For 9 crystals that contain aluminium the calculated Debye temperature, longitudinal speed of sound, shear modulus and volume per atom are given below. The calculations used LDA and were run in GPAW 26.7.0.

| crystal | elastic Debye temperature (K) | longitudinal speed of sound (km/s) | shear modulus (GPa) | volume per atom (Å³) |
|---|---|---|---|---|
| AlTlAsP (P3m1) | 266 | 4.327 | 31.0 | 24.1 |
| Al3SbAs2 (P3m1) | 345 | 5.387 | 36.6 | 24.3 |
| Al2InAs2P (I-4m2) | 349 | 5.459 | 37.6 | 23.0 |
| Al2CuIr (P4/mmm) | 414 | 5.522 | 85.2 | 12.9 |
| Al3Rh (P-6m2) | 341 | 5.523 | 32.0 | 14.9 |
| AlGa2SbP2 (I-4m2) | 369 | 5.570 | 42.6 | 22.4 |
| AlFe2Sn (Heusler) | 497 | 6.332 | 103.2 | 12.6 |
| AlInCu2O4 (C2/m) | 454 | 6.392 | 56.5 | 11.4 |
| Al3Ru4Si (Im-3m) | 555 | 7.056 | 128.0 | 12.6 |

The largest volume per atom in the table belongs to Al3SbAs2 (24.3 Å³), the smallest to AlInCu2O4 (11.4 Å³). There is a tendency for the volume per atom to go down as the longitudinal speed of sound goes up, with some exceptions. Compare AlGa2SbP2 and Al2CuIr: longitudinal speed of sound 5.570 km/s and 5.522 km/s, volume per atom 22.4 Å³ and 12.9 Å³. Here the crystal with the higher longitudinal speed of sound has the larger volume per atom, against the trend. Averaged over the 3 crystals that contain arsenic, the volume per atom is 23.8 Å³. For the rest it is 14.5 Å³. Although Al2InAs2P and Al2CuIr share nearly the same longitudinal speed of sound (5.459 km/s, 5.522 km/s), they differ clearly in volume per atom (23.0 Å³, 12.9 Å³).

Some of these crystals exist only on paper, and calculations of this kind cannot show whether all of them can be made.